Table: volume per atom and density for crystals that contain yttrium

Runs with r2SCAN in VASP give the volume per atom and density of 14 crystals that contain yttrium shown below. Mean atomic masses come from the chemical formulas, not from the calculations.

| crystal | structure | mean atomic mass (u) | volume per atom (Å³) | density (g/cm³) |
|---|---|---|---|---|
| YB6 | Pm-3m | 22 | 9.8 | 3.73 |
| YNiC2 | Amm2 | 43 | 12.1 | 5.88 |
| Y3AlN4 | P3m1 | 44 | 16.2 | 4.48 |
| Y2CF2 | P-3m1 | 46 | 14.7 | 5.15 |
| YB | rock salt | 50 | 19.3 | 4.29 |
| YN | zinc blende | 51 | 18.3 | 4.68 |
| YWH2 | R-3m | 69 | 11.4 | 9.97 |
| YCu | CsCl type | 76 | 20.8 | 6.08 |
| Y3Ge | Cu3Au type | 85 | 25.7 | 5.48 |
| Cs2KYBr6 | Fm-3m | 87 | 40.7 | 3.56 |
| Sr3Y | Cu3Au type | 88 | 49.3 | 2.96 |
| KYTe3 | cubic perovskite | 102 | 41.6 | 4.08 |
| YAu | Cmcm | 143 | 23.8 | 9.98 |
| YTl | CsCl type | 147 | 27.0 | 9.03 |

The volume per atom is largest for Sr3Y, at 49.3 Å³, and smallest for YB6, at 9.8 Å³. A larger volume per atom mostly goes with a higher mean atomic mass. Not every pair follows the rule. The volume per atom of Y3AlN4 is larger than that of YWH2, 16.2 Å³ against 11.4 Å³, yet its mean atomic mass, 44 u, is lower than that of YWH2, 69 u.